**Films with (110) faces: electron affinity, surface energy and band gap**

For 11 films with (110) faces, the electron affinity, surface energy and band gap were calculated with PBEsol in VASP and collected in the table below.

```
crystal        crystal structure    film  electron affinity (eV)  surface energy (J/m²)  band gap (eV)
YSc4N5(110)                 I4/m  15.3 Å                   3.657                  1.975           0.23
Cs2RbI3(110)              I4/mmm   3.8 Å                   1.498                  0.089           3.91
CdTe(110)            zinc blende  11.6 Å                   3.954                  0.277           1.29
ZrSnS4(110)                 Imma  10.3 Å                   5.103                  0.384           1.10
HgS(110)             zinc blende   4.2 Å                   4.321                  0.184           1.21
InP(110)             zinc blende  12.5 Å                   4.115                  0.682           1.07
Cs2PtBr6(110)              Fm-3m   7.5 Å                   4.744                  0.104           1.63
ZnTe(110)            zinc blende  12.9 Å                   3.460                  0.337           1.67
Ba2S3(110)                I4_1md   6.2 Å                   2.381                  0.517           1.65
AlGaInP3(110)             C222_1   5.3 Å                   3.506                  0.903           1.04
BAs(110)             zinc blende  22.0 Å                   4.881                  1.708           0.18
```

The band gap was largest for Cs2RbI3(110) and smallest for BAs(110), with values of 3.91 eV and 0.18 eV. Where the band gap was larger, the surface energy was mostly lower. An example that did not follow was Ba2S3(110) against HgS(110). The band gap was 1.65 eV for Ba2S3(110) and 1.21 eV for HgS(110), yet the surface energy of Ba2S3(110) (0.517 J/m²) was higher than that of HgS(110) (0.184 J/m²).